Table of degree of spin polarisation near the Fermi level, mean nearest-neighbour distance and net spin moment per atom for crystals that contain chromium

Calculated values (r2SCAN, the unnamed code) of the degree of spin polarisation near the Fermi level, mean nearest-neighbour distance and net spin moment per atom for 11 crystals that contain chromium follow. The formula alone determines the mean atomic mass given in the table.

| crystal | mean atomic mass (u) | degree of spin polarisation (%) | mean nearest-neighbour distance (Å) | net moment per atom (μB) |
|---|---|---|---|---|
| CrTe (NiAs type) | 90 | 99.84 | 2.8754 | 2.000 |
| CrCo2Ge (Heusler) | 61 | 95.48 | 2.4629 | 1.000 |
| Cr3Fe3Sn2 (P-6m2) | 70 | 2.32 | 2.4617 | 0.986 |
| CrGaCo2 (Heusler) | 60 | 67.20 | 2.4567 | 0.776 |
| CrCo2Si (Heusler) | 49 | 99.98 | 2.4203 | 1.000 |
| CrIn2F4 (I4/mmm) | 51 | 37.76 | 2.2346 | 0.533 |
| Cr2AlN (P6_3/mmc) | 36 | 8.75 | 2.1777 | 1.131 |
| Nb4CrN5 (I4/mmm) | 49 | 7.63 | 2.1374 | 0.299 |
| CrAg2O2 (P-3m1) | 60 | 84.77 | 2.0693 | 0.552 |
| VCrO3 (R3c) | 30 | 100.00 | 1.9616 | 0.200 |
| TiCrSiC3 (P3m1) | 27 | 92.38 | 1.9275 | 0.333 |

Where the mean nearest-neighbour distance is larger, the mean atomic mass is mostly higher too. The tendency fails for CrCo2Si and CrAg2O2. Although CrCo2Si has the larger mean nearest-neighbour distance (2.4203 Å against 2.0693 Å), its mean atomic mass is lower (49 u against 60 u). Mean nearest-neighbour distance ranges from 1.9275 Å for TiCrSiC3 to 2.8754 Å for CrTe.